### Substitution energy and maximum gap near the Fermi level of rhenium-doped crystals

Calculated values of substitution energy and maximum gap near the Fermi level for 8 rhenium-doped crystals follow. All runs used PBE+D3(BJ) in GPAW.

| crystal | crystal structure | defect | substitution energy (eV) | max. gap near the Fermi level (eV) |
|---|---|---|---|---|
| WMoS4 | Pmma | Re-doped, cell of 24 atoms | 1.87 | 0.49 |
| MoS2 | P6_3/mmc | Re-doped, cell of 24 atoms | 1.81 | 0.60 |
| WMo3Se3S5 | Cm | Re-doped, cell of 24 atoms | 1.73 | 0.60 |
| Mo4SeS7 | P3m1 | Re-doped, cell of 48 atoms | 1.60 | 0.40 |
| MoSeS | P-3m1 | Re-doped, −3% biaxial strain in the (0001) plane, cell of 24 atoms | 1.48 | 0.47 |
| W3MoSe7S | P3m1 | Re-doped, cell of 36 atoms | 1.37 | 0.59 |
| WMoTeS3 | P3m1 | Re-doped, cell of 24 atoms | 1.32 | 0.39 |
| Mo4Te3Se2S3 | P3m1 | Re-doped, cell of 36 atoms | 1.23 | 0.20 |

Crystals with a larger maximum gap near the Fermi level mostly have a higher substitution energy. Compare Re-doped WMo3Se3S5 and Re-doped WMoS4: the maximum gap near the Fermi level is 0.60 eV against 0.49 eV, the substitution energy 1.73 eV against 1.87 eV, so Re-doped WMo3Se3S5 combines a larger maximum gap near the Fermi level with a substitution energy that is lower. For Re-doped WMo3Se3S5 and Re-doped W3MoSe7S, the maximum gap near the Fermi level is close (0.60 eV, 0.59 eV), while the substitution energy is not (1.73 eV, 1.37 eV). Defect energies are given for neutral defects, with atoms exchanged with the pure elements.